**Computed elastic constant C33, shear modulus, formation energy and maximum zone-centre phonon frequency without LO shift for crystals that contain silver**

This section records the elastic constant C33, shear modulus, formation energy and maximum zone-centre phonon frequency without LO shift calculated for 11 crystals that contain silver. All values came from PET-OMat-S calculations carried out in UPET 0.3.1.

```
crystal              C33 (GPa)  shear modulus (GPa)  formation energy (eV/atom)  max. phonon at Γ, no LO shift (cm⁻¹)
NiAg (WC type)             226                   51                        0.28                                   228
Cu2AgRh (P3m1)             230                   49                        0.13                                   238
YAl3Ag2 (P6/mmm)           158                   38                       -0.30                                   319
TmCo3Ag2 (P6/mmm)          226                   53                        0.08                                   261
In3AgAs2Te2 (P-4m2)         57                   18                       -0.26                                   198
CoCuAg2 (P-6m2)            184                   36                        0.29                                   211
LiAl2AgTe4 (I-4)            44                   15                       -0.55                                   319
Al4AgPd (P4/mmm)           112                   37                       -0.16                                   313
Ag3PTe4 (I-42m)             46                   11                        0.00                                   275
Al2Ni2Ag (R-3m)            234                   46                       -0.12                                   326
In3NiAg (P3m1)             132                   26                       -0.06                                   189
```

The highest shear modulus in the table was that of TmCo3Ag2 (53 GPa), and the lowest was that of Ag3PTe4 (11 GPa). The table showed a tendency for the shear modulus to be higher in crystals where the elastic constant C33 was higher. One exception was Al2Ni2Ag, whose elastic constant C33 of 234 GPa was higher than the 226 GPa of TmCo3Ag2, while its shear modulus, 46 GPa, was lower than that of TmCo3Ag2, 53 GPa.